## Calculated defect formation energy, outward shift of the neighbours and maximum shift of a host atom of point defects in crystals that contain silicon

The table lists the defect formation energy, outward shift of the neighbours and maximum shift of a host atom of 12 point defects in crystals that contain silicon, calculated with PBE in GPAW.

```json
[
  {"crystal": "Si4Ge", "crystal structure": "R3m", "defect": "Ge vacancy (site 2 of 2), cell of 29 atoms", "defect formation energy (eV)": 3.3, "mean outward shift of neighbours (Å)": -0.35, "max. shift of a host atom (Å)": 0.5},
  {"crystal": "SiC", "crystal structure": "P3m1", "defect": "Si vacancy (site 5 of 5), cell of 39 atoms", "defect formation energy (eV)": 6.8, "mean outward shift of neighbours (Å)": 0.26, "max. shift of a host atom (Å)": 0.3},
  {"crystal": "Si2Ge", "crystal structure": "Cm", "defect": "Ge vacancy (site 1 of 4), cell of 35 atoms", "defect formation energy (eV)": 3.0, "mean outward shift of neighbours (Å)": -0.19, "max. shift of a host atom (Å)": 0.3},
  {"crystal": "TaSiC2", "crystal structure": "R3m", "defect": "Si-on-Ta antisite, cell of 28 atoms", "defect formation energy (eV)": 0.2, "mean outward shift of neighbours (Å)": -0.15, "max. shift of a host atom (Å)": 0.2},
  {"crystal": "Si5Sn3", "crystal structure": "P-43m", "defect": "Sn-on-Si antisite (next to 1 Si and 3 Sn), cell of 32 atoms", "defect formation energy (eV)": 0.3, "mean outward shift of neighbours (Å)": 0.16, "max. shift of a host atom (Å)": 0.2},
  {"crystal": "Si", "crystal structure": "I4_1/amd", "defect": "Si vacancy, +1% biaxial strain in the (001) plane, cell of 31 atoms", "defect formation energy (eV)": 3.8, "mean outward shift of neighbours (Å)": -0.08, "max. shift of a host atom (Å)": 0.1},
  {"crystal": "Si5Ge2C", "crystal structure": "I-4", "defect": "Ge-on-Si antisite (next to 1 C), cell of 32 atoms", "defect formation energy (eV)": 0.3, "mean outward shift of neighbours (Å)": 0.07, "max. shift of a host atom (Å)": 0.1},
  {"crystal": "Si3Ge5", "crystal structure": "P3m1", "defect": "Ge-on-Si antisite (site 3 of 3), cell of 32 atoms", "defect formation energy (eV)": -0.1, "mean outward shift of neighbours (Å)": 0.04, "max. shift of a host atom (Å)": 0.0},
  {"crystal": "Si3Ge", "crystal structure": "R3m", "defect": "Si-on-Ge antisite, cell of 28 atoms", "defect formation energy (eV)": 0.0, "mean outward shift of neighbours (Å)": -0.04, "max. shift of a host atom (Å)": 0.0},
  {"crystal": "Si7Ge", "crystal structure": "P-43m", "defect": "Ge-on-Si antisite (next to 1 Ge and 3 Si), cell of 32 atoms", "defect formation energy (eV)": 0.0, "mean outward shift of neighbours (Å)": 0.04, "max. shift of a host atom (Å)": 0.0},
  {"crystal": "WSiGe", "crystal structure": "Fmm2", "defect": "Ge-on-Si antisite (next to 3 Ge, 2 Si and 5 W), cell of 27 atoms", "defect formation energy (eV)": 0.6, "mean outward shift of neighbours (Å)": 0.02, "max. shift of a host atom (Å)": 0.0},
  {"crystal": "Si4GeC3", "crystal structure": "P-43m", "defect": "Si-on-Ge antisite, cell of 32 atoms", "defect formation energy (eV)": -0.5, "mean outward shift of neighbours (Å)": -0.03, "max. shift of a host atom (Å)": 0.0}
]
```

The maximum shift of a host atom and the defect formation energy tend to go up and down together across the table. The tendency does not hold for the Ge-on-Si antisite in WSiGe and the Si-on-Ta antisite in TaSiC2. Although the Ge-on-Si antisite in WSiGe has a higher defect formation energy (0.6 eV, against 0.2 eV for the Si-on-Ta antisite in TaSiC2), its maximum shift of a host atom of 0.0 Å is smaller than the 0.2 Å of the Si-on-Ta antisite in TaSiC2. The highest defect formation energy here belongs to the Si vacancy in SiC (6.8 eV), and the lowest to the Si-on-Ge antisite in Si4GeC3 (-0.5 eV). Splitting the table, the 8 crystals that contain germanium give a mean defect formation energy of 0.8 eV, while the others give 2.8 eV. The defects are neutral, and their energies are for atoms exchanged with the pure elements.